**Fermi velocity, density, mean nearest-neighbour distance and density of states near the Fermi level of crystals of space group P-6m2**

We use GPAW 26.7.0 with PBEsol to calculate the Fermi velocity, density, mean nearest-neighbour distance and density of states near the Fermi level of 9 crystals of space group P-6m2. The table shows the results.

| crystal | mean Fermi velocity (×10⁵ m/s) | density (g/cm³) | mean nearest-neighbour distance (Å) | DOS within 0.2 eV of the Fermi level (states/eV per atom) |
|---|---|---|---|---|
| SrAlGa | 4.7 | 3.89 | 2.844 | 0.537 |
| SnSbF | 7.0 | 7.17 | 2.773 | 0.470 |
| InCuPd2 | 5.2 | 9.31 | 2.572 | 0.182 |
| Cu3Au | 10.2 | 12.05 | 2.557 | 0.321 |
| Co3Ir | 2.7 | 13.13 | 2.475 | 1.226 |
| Co2BiP | 4.5 | 9.97 | 2.369 | 0.479 |
| Co2SbP | 4.5 | 8.06 | 2.362 | 0.653 |
| Co2AsP | 4.8 | 7.45 | 2.315 | 0.593 |
| HfRuN2 | 2.8 | 11.93 | 2.199 | 0.665 |

The density of states near the Fermi level and the Fermi velocity mostly move in opposite directions: a higher density of states near the Fermi level usually comes with a lower Fermi velocity. The trend breaks for Co2AsP and Co2BiP. Although the density of states near the Fermi level of Co2AsP is higher (0.593 states/eV per atom, compared with 0.479 states/eV per atom for Co2BiP), the Fermi velocity of Co2AsP is higher (4.8 ×10⁵ m/s, compared with 4.5 ×10⁵ m/s). Of all the crystals here, Cu3Au shows the highest Fermi velocity, at 10.2 ×10⁵ m/s, while Co3Ir shows the lowest Fermi velocity, at 2.7 ×10⁵ m/s.